Point defects in crystals that contain molybdenum: change in volume per atom and density of states near the Fermi level

Given below: change in volume per atom and density of states near the Fermi level of 8 point defects in crystals that contain molybdenum. All values were calculated with HSE06, using the unnamed code.

\begin{tabular}{lrrrr}
\hline
crystal & crystal structure & defect & change in volume (\%) & DOS within 0.4 eV of the Fermi level (states/eV per atom) \\
\hline
VMo4Si2Ge & I4/mcm & Al-doped, cell of 32 atoms & 0.1 & 0.416 \\
MoN & P6\_3mc & Ge-doped, cell of 32 atoms & 1.5 & 0.325 \\
GaMo2C & P6\_3/mmc & W-doped, cell of 32 atoms & 0.1 & 0.441 \\
MoP & WC type & La-doped, cell of 36 atoms & 4.0 & 0.322 \\
TaMoN & P4/nmm & 6.25\% As & 2.7 & 0.230 \\
Al5Mo & R-3c & Ta-doped, cell of 48 atoms & 0.6 & 0.187 \\
Mo & bcc & Ag-doped, cell of 32 atoms & 0.3 & 0.458 \\
Mo3Ge & Pm-3n & 8.33\% W & 0.1 & 0.399 \\
\hline
\end{tabular}

The density of states near the Fermi level tends to be lower where the change in volume per atom is larger. Counterexample: La-doped MoP and Ta-doped Al5Mo. Change in volume per atom: 4.0 % and 0.6 %. Density of states near the Fermi level: 0.322 states/eV per atom and 0.187 states/eV per atom. So La-doped MoP has the larger change in volume per atom and yet the higher density of states near the Fermi level.

The tendency fails for Ag-doped Mo and Al-doped VMo4Si2Ge too: with 0.3 % against 0.1 %, Ag-doped Mo has the larger change in volume per atom, but with 0.458 states/eV per atom against 0.416 states/eV per atom, its density of states near the Fermi level is higher than that of Al-doped VMo4Si2Ge. Of all entries, Ag-doped Mo has the highest density of states near the Fermi level and Ta-doped Al5Mo the lowest: 0.458 states/eV per atom and 0.187 states/eV per atom.